### A table of minimum optical phonon frequency, volume per atom and maximum zone-centre phonon frequency without LO shift for crystals of space group R-3m

Below you will find 13 crystals of space group R-3m. Their minimum optical phonon frequency, volume per atom and maximum zone-centre phonon frequency without LO shift were calculated with SevenNet-0, and SevenNet was the program used.

```
crystal     min. optical phonon at Γ (cm⁻¹)  volume per atom (Å³)  max. phonon at Γ, no LO shift (cm⁻¹)
Mg3ZnSi2O8                            132.0                  9.78                                803.67
ScZrC2                                191.0                 13.20                                711.57
InCuO2                                109.8                 14.21                                643.31
Zr4C3O                                 93.0                 12.93                                614.66
SrReF6                                −49.5                 14.17                                614.23
LiGaF4                                −55.3                 10.23                                552.50
Mg2ZnCdO4                              81.7                 10.78                                546.37
Au2IO3                               −127.5                 17.83                                460.90
Al2Co5                                133.7                 11.42                                404.66
Al4Co                                  54.0                 14.97                                318.86
Mg6ZnSe7                               30.3                 20.74                                294.74
Sn2NO                                −216.3                 15.68                                215.94
Pd3GeSn2                              −55.6                 18.67                                211.66
```

Looking down the column, Mg6ZnSe7 has the largest volume per atom in the table (20.74 Å³), while Mg3ZnSi2O8 has the smallest (9.78 Å³). As a general pattern, the maximum zone-centre phonon frequency without LO shift tends to be lower where the volume per atom is larger. Some crystals may not follow it. Looking closely, ScZrC2 and LiGaF4 do not fit the pattern. The volume per atom is 13.20 Å³ for ScZrC2 and 10.23 Å³ for LiGaF4, while the maximum zone-centre phonon frequency without LO shift is 711.57 cm⁻¹ for ScZrC2 and 552.50 cm⁻¹ for LiGaF4, so the maximum zone-centre phonon frequency without LO shift of ScZrC2 is higher.

As a beginner, you may be surprised to see negative phonon frequencies in this table. They are how imaginary frequencies are written, and they show that the structure is not stable in this form.